The calculations cover 10 crystals that contain scandium. They were run with r2SCAN in VASP. The table collects the resulting density of states near the Fermi level, elastic constant C11 and mean nearest-neighbour distance.

\begin{tabular}{lrrrr}
\hline
crystal & structure & DOS within 0.2 eV of the Fermi level (states/eV per atom) & C11 (GPa) & mean nearest-neighbour distance (Å) \\
\hline
Sc3InO & Pm-3m & 0.660 & 185 & 2.4057 \\
ScInO3 & cubic perovskite & 0.408 & 276 & 2.1776 \\
Sc3AlC & Pm-3m & 0.132 & 232 & 2.4415 \\
ScNbB4 & P6/mmm & 0.155 & 618 & 2.0185 \\
ScAl3 & Cu3Au type & 0.288 & 194 & 2.8890 \\
ScAs & rock salt & 0.108 & 204 & 2.7406 \\
Sc3GaO & Pm-3m & 0.598 & 216 & 2.3536 \\
ScNi3 & Cu3Au type & 0.661 & 233 & 2.6013 \\
ScSb & rock salt & 0.145 & 160 & 2.9450 \\
Sc3AlN & Pm-3m & 0.460 & 240 & 2.3889 \\
\hline
\end{tabular}

Crystals with a higher elastic constant C11 mostly have a smaller mean nearest-neighbour distance. This is a tendency, not a strict rule. One exception is ScAs against Sc3InO. ScAs has the higher elastic constant C11 (204 GPa against 185 GPa). Yet its mean nearest-neighbour distance is larger: 2.7406 Å against 2.4057 Å. ScNi3 and Sc3GaO give another counterexample. Here ScNi3 has a higher elastic constant C11 than Sc3GaO, at 233 GPa versus 216 GPa. But the mean nearest-neighbour distance of ScNi3 is larger, at 2.6013 Å versus 2.3536 Å. ScNbB4 has the highest elastic constant C11 here, 618 GPa. ScSb has the lowest, 160 GPa.